### Maximum shift of a host atom and gap between filled and empty levels across point defects in crystals that contain oxygen

For 8 point defects in crystals that contain oxygen, I give the maximum shift of a host atom and gap between filled and empty levels below. These are calculated values, obtained with PBEsol as implemented in VASP.

| crystal | crystal structure | defect | max. shift of a host atom (Å) | gap between filled and empty levels (eV) |
|---|---|---|---|---|
| MgZnCd2O4 | P3m1 | Zn interstitial, cell of 33 atoms | 1.6 | 0.000 |
| BaTiO3 | P4mm | O interstitial, −1% biaxial strain in the (001) plane, cell of 31 atoms | 0.7 | 1.733 |
| MgZn3O4 | Pmm2 | O vacancy (next to 1 Mg and 3 Zn), −1% biaxial strain in the (001) plane, cell of 31 atoms | 0.3 | 2.024 |
| AlInCu2O4 | P-3m1 | In vacancy, cell of 31 atoms | 0.2 | 0.000 |
| AlInO3 | R3c | In-on-Al antisite, cell of 40 atoms | 0.2 | 2.390 |
| MgZnGe2O6 | R3 | Ge-on-Mg antisite, cell of 40 atoms | 0.1 | 1.433 |
| Li2TaSbO6 | R3 | Li vacancy (site 1 of 2), cell of 39 atoms | 0.1 | 0.000 |
| SrSiO3 | cubic perovskite | O vacancy, cell of 39 atoms | 0.0 | 1.256 |

There is no evident trend connecting the gap between filled and empty levels with the maximum shift of a host atom in these data.